Point defects in crystals that contain tantalum: calculated outward shift of the neighbours and maximum shift of a host atom

This table reports calculated outward shift of the neighbours and maximum shift of a host atom for 8 point defects in crystals that contain tantalum. The calculations used MACE-MPA-0 in MACE 0.3.16.

```
crystal   crystal structure                                                                      defect  mean outward shift of neighbours (Å)  max. shift of a host atom (Å)
TaNb3N4                  C2                                         Nb-on-Ta antisite, cell of 32 atoms                                 0.021                           0.02
TaVO4                  Cmmm                                          V-on-Ta antisite, cell of 24 atoms                                 0.058                           0.10
TaW5Mo2                  Pm                    W vacancy (next to 1 Mo, 1 Ta and 6 W), cell of 31 atoms                                -0.022                           0.05
TaSe2                     –                                         Ta vacancy, sheet, cell of 35 atoms                                -0.014                           0.10
LiTaGeO5               C2/c                                         Ta-on-Ge antisite, cell of 32 atoms                                 0.095                           0.14
TaAsO5               P4/nmm                                  O vacancy (next to 2 Ta), cell of 27 atoms                                 0.147                           0.18
KTaO3                P4/mmm          K vacancy, −1% biaxial strain in the (001) plane, cell of 29 atoms                                 0.027                           0.03
TaNbMo2              I4/mmm  Mo-on-Ta antisite, −3% biaxial strain in the (001) plane, cell of 32 atoms                                -0.025                           0.02
```

The data show a tendency for the maximum shift of a host atom to be larger in crystals whose outward shift of the neighbours is larger. The tendency does not hold for the Nb-on-Ta antisite in TaNb3N4 relative to the W vacancy in TaW5Mo2: with 0.021 Å against -0.022 Å, the Nb-on-Ta antisite in TaNb3N4 has the larger outward shift of the neighbours, but its maximum shift of a host atom of 0.02 Å is smaller than that of the W vacancy in TaW5Mo2, 0.05 Å.

The outward shift of the neighbours ranges from -0.025 Å for the Mo-on-Ta antisite in TaNbMo2 to 0.147 Å for the O vacancy in TaAsO5. Averaged over the 4 crystals that contain oxygen, the outward shift of the neighbours is 0.082 Å. For the remaining crystals, the mean is -0.010 Å.